**Formation energy and band gap across crystals that contain caesium**

This table holds calculated values of the formation energy and band gap for 12 crystals that contain caesium. The calculations were done in Quantum ESPRESSO 7.5 at the PBEsol level. We should keep in mind that the mean atomic mass comes from the formula alone, not from the calculations.

```
crystal                 formation energy (eV/atom)  band gap (eV)  mean atomic mass (u)
CsKGeF6 (P3m1)                               -2.78          6.029                    40
Cs2Pb2I3Br3 (Pmm2)                           -1.29          1.368                   130
CsSeO4 (I4_1/amd)                            -0.90          0.000                    46
Cs4MnAs2Cl12 (R-3m)                          -1.44          1.697                    61
Cs2Ga2Br3Cl3 (Fmm2)                          -1.40          0.752                    75
CsNaH2O2 (Pm)                                -1.29          2.573                    32
CsMgCl3 (R-3m)                               -2.04          4.981                    53
CsRbBr2O6 (R3m)                              -0.72          3.790                    47
CsNaSnF6 (P3m1)                              -2.67          5.240                    43
Cs3LiF4 (Pm-3m)                              -2.48          4.294                    60
Cs2AlInBr2Cl4 (I4/mmm)                       -1.60          2.264                    71
CsTlSnF6 (P3m1)                              -2.50          4.870                    63
```

Crystals with a higher formation energy mostly have a smaller band gap, although this is a tendency rather than a strict rule. An exception appears with CsRbBr2O6 and Cs2Ga2Br3Cl3. The band gap of CsRbBr2O6 is larger (3.790 eV, against 0.752 eV for Cs2Ga2Br3Cl3), even though CsRbBr2O6 has the higher formation energy (-0.72 eV/atom, against -1.40 eV/atom). Averaged over the 4 crystals that contain fluorine, the band gap is 5.108 eV, compared with 2.178 eV for the remaining crystals. Among these crystals, CsKGeF6 has the largest band gap, at 6.029 eV, and CsSeO4 the smallest band gap, at 0.000 eV.